We calculate the electron affinity, band gap and ionisation energy of 8 sheets that contain sulfur with rVV10 in Quantum ESPRESSO and collect the values in the table below. We take the crystal structures from an earlier relaxation with PBE+D3(BJ).

| crystal | form | electron affinity (eV) | band gap (eV) | ionisation energy (eV) |
|---|---|---|---|---|
| PtS2 | 3 layers | 4.993 | 0.6 | 5.567 |
| HfSeS | single layer | 5.036 | 0.8 | 5.817 |
| MoS2 | 4 layers | 4.509 | 0.9 | 5.386 |
| Mo2Se3S | 2 layers | 4.005 | 1.0 | 4.959 |
| Sb2S3 | 2 layers | 4.952 | 1.0 | 5.986 |
| SnS2 | parallel, S over Sn | 5.581 | 1.3 | 6.838 |
| WS2 | 2 layers | 4.072 | 1.3 | 5.391 |
| WMoS4 | single layer | 4.147 | 1.8 | 5.942 |

A higher ionisation energy tends to go with a larger electron affinity. Compare Sb2S3 with HfSeS: Sb2S3 has the higher ionisation energy (5.986 eV versus 5.817 eV) but the smaller electron affinity (4.952 eV versus 5.036 eV).

The ionisation energy peaks at 6.838 eV for SnS2 and bottoms out at 4.959 eV for Mo2Se3S. Averaged over the 3 crystals that contain molybdenum, the ionisation energy is 5.429 eV. The remaining crystals average 5.920 eV.